For 17 films with (110) faces, the work function and density of states near the Fermi level were calculated with PBEsol using SIESTA 5.4.2. The results are given in the table. Prior to these calculations, the crystal structures were relaxed with PBE.

```
crystal          crystal structure                     film  work function (eV)  DOS within 0.2 eV of the Fermi level (states/eV per atom)
CsNaAu2(110)                P4/mmm                   11.1 Å                 3.0                                                       0.09
HfTi2CN2(110)               I4/mmm                    8.9 Å                 3.0                                                       0.30
LiGe(110)                   I4_1/a                    3.5 Å                 3.3                                                       0.31
In3Pb2Te5(110)                   –  11 Å, Pb at the surface                 3.9                                                       0.37
LiAl2Ni(110)               Heusler                    6.2 Å                 3.7                                                       0.42
Ti3NbN4(110)                P4/mmm                    6.5 Å                 2.9                                                       0.43
ZrN(110)                 rock salt                    8.1 Å                 2.4                                                       0.49
TaNi2(110)                  I4/mmm                   11.2 Å                 4.4                                                       0.58
HfGa2Co3(110)                    –  12 Å, Hf at the surface                 3.8                                                       0.65
Fe2CoNiB2(110)                Fmm2                    5.4 Å                 4.3                                                       0.81
Hf2NiRu(110)                P4/mmm                    9.1 Å                 3.8                                                       0.83
Fe2Co2NiPt(110)             P4/mmm                    6.1 Å                 4.9                                                       0.95
BeCo(110)                CsCl type                    9.2 Å                 4.9                                                       1.08
Ti2AlCu(110)                  Pmmm                    7.0 Å                 4.1                                                       1.18
Co2PdPt(110)                  Pmmm                    8.7 Å                 5.0                                                       1.28
CoNiSi(110)           half-Heusler                    5.7 Å                 4.4                                                       1.47
Ni(110)                        fcc                    3.7 Å                 4.1                                                       2.00
```

The work function tends to increase with the density of states near the Fermi level: crystals whose density of states near the Fermi level is higher mostly have a larger work function. Compared with Fe2Co2NiPt(110), Ni(110) has a higher density of states near the Fermi level (2.00 states/eV per atom against 0.95 states/eV per atom) and nevertheless a smaller work function (4.1 eV against 4.9 eV). Co2PdPt(110) has the largest work function of all entries, 5.0 eV, while ZrN(110) has the smallest work function, 2.4 eV.